The table below lists the change in volume per atom and distance to the site's neighbours of 7 point defects in crystals that contain copper, all of which I calculated with MACE-MPA-0 in MACE 0.3.16.

\begin{tabular}{lrrrr}
\hline
crystal & crystal structure & defect & change in volume (\%) & mean distance to neighbours (Å) \\
\hline
Al6Cu2Ru & P-3m1 & Fe-doped, cell of 36 atoms & -0.81 & 2.454 \\
NbCu3Se4 & P-42m & Sb-doped, −3\% biaxial strain in the (001) plane, cell of 32 atoms & 1.05 & 2.751 \\
LaInCu2O4 & C2/m & 25\% N, +2\% biaxial strain in the (001) plane & 0.60 & 1.793 \\
MgCu2Sn & P6\_3/mmc & Bi-doped, cell of 24 atoms & 2.44 & 3.068 \\
Al4NiCuW2 & P4/mmm & 25\% Nb & 2.08 & 2.762 \\
ZnBe4Cu & F-43m & 25\% Pt & 1.72 & 2.551 \\
In2Cu2SeS3 & C2 & Zn-doped, cell of 32 atoms & 0.80 & 2.414 \\
\hline
\end{tabular}

A larger change in volume per atom mostly goes with a larger distance to the site's neighbours in this table. The tendency does not hold for LaInCu2O4 with 25% N and Fe-doped Al6Cu2Ru: with 0.60 % the change in volume per atom of LaInCu2O4 with 25% N is larger than the −0.81 % of Fe-doped Al6Cu2Ru, while the distance to the site's neighbours of LaInCu2O4 with 25% N, 1.793 Å, is smaller than that of Fe-doped Al6Cu2Ru, 2.454 Å.